For 10 crystals of space group P3m1, the minimum optical phonon frequency, maximum zone-centre phonon frequency without LO shift and mean nearest-neighbour distance were calculated with MACE-MPA-0 using MACE 0.3.16, and the results are given below.

| crystal | min. optical phonon at Γ (cm⁻¹) | max. phonon at Γ, no LO shift (cm⁻¹) | mean nearest-neighbour distance (Å) |
|---|---|---|---|
| BaSrCaMgGe2O8 | -167.14 | 793.9 | 1.936 |
| YSc3Ga2N6 | -142.79 | 618.2 | 2.228 |
| Re7W3 | -33.55 | 157.3 | 2.736 |
| TiSn2C3 | -479.35 | 969.3 | 1.990 |
| ZnGeO2 | -33.03 | 508.0 | 2.026 |
| Ga2BAs3 | 57.85 | 420.2 | 2.297 |
| La3AlO6 | -221.13 | 674.8 | 2.258 |
| Al2InAsP2 | 55.82 | 429.2 | 2.415 |
| Hg4SeS3 | 13.15 | 257.8 | 2.612 |
| Y2ScAl3N6 | -33.92 | 751.8 | 2.013 |

The highest minimum optical phonon frequency in the table belongs to Ga2BAs3 (57.85 cm⁻¹), the lowest to TiSn2C3 (-479.35 cm⁻¹). Where the minimum optical phonon frequency is higher, the maximum zone-centre phonon frequency without LO shift is usually lower.

Al2InAsP2 has a higher minimum optical phonon frequency than Re7W3 (55.82 cm⁻¹ against -33.55 cm⁻¹), yet its maximum zone-centre phonon frequency without LO shift is higher: 429.2 cm⁻¹ against 157.3 cm⁻¹. With -33.55 cm⁻¹ and -33.03 cm⁻¹, the minimum optical phonon frequency of Re7W3 and ZnGeO2 is almost equal. Their maximum zone-centre phonon frequency without LO shift differs clearly, 157.3 cm⁻¹ for Re7W3 and 508.0 cm⁻¹ for ZnGeO2.

In this table, imaginary phonon frequencies are listed as negative numbers. Any such entry shows that the structure is unstable in its current form.